## Table of effective hole mass, heat capacity at 300 K, Debye temperature and linear thermal expansion coefficient at 300 K, crystals that contain gold

Calculations with PBEsol in VASP 6.6.1 gave effective hole mass, heat capacity at 300 K, Debye temperature and linear thermal expansion coefficient at 300 K for 6 crystals that contain gold. The results are listed below.

```
crystal,hole mass (mₑ),isobaric heat capacity at 300 K (J/(K·mol of atoms)),elastic Debye temperature (K),linear thermal expansion at 300 K (×10⁻⁶/K)
ScAuO2 (P6_3/mmc),0.6,20,320.75,4.66
AuF (I4_1/amd),0.5,23,116.60,7.34
ScAuSi (half-Heusler),0.4,23,315.35,9.10
RbAu3Se2 (P-3m1),0.4,25,102.90,34.62
KAuSe (Cmcm),0.7,25,117.81,36.94
CsAu3Se2 (P-3m1),0.4,25,94.04,38.39
```

The linear thermal expansion coefficient at 300 K is largest for CsAu3Se2 (38.39 ×10⁻⁶/K) and smallest for ScAuO2 (4.66 ×10⁻⁶/K). Sorted by linear thermal expansion coefficient at 300 K, the crystals show a mostly rising heat capacity at 300 K. A crystal with a larger linear thermal expansion coefficient at 300 K usually has a higher heat capacity at 300 K. The mean linear thermal expansion coefficient at 300 K is 36.65 ×10⁻⁶/K for the 3 crystals that contain selenium. It is 7.03 ×10⁻⁶/K for the rest.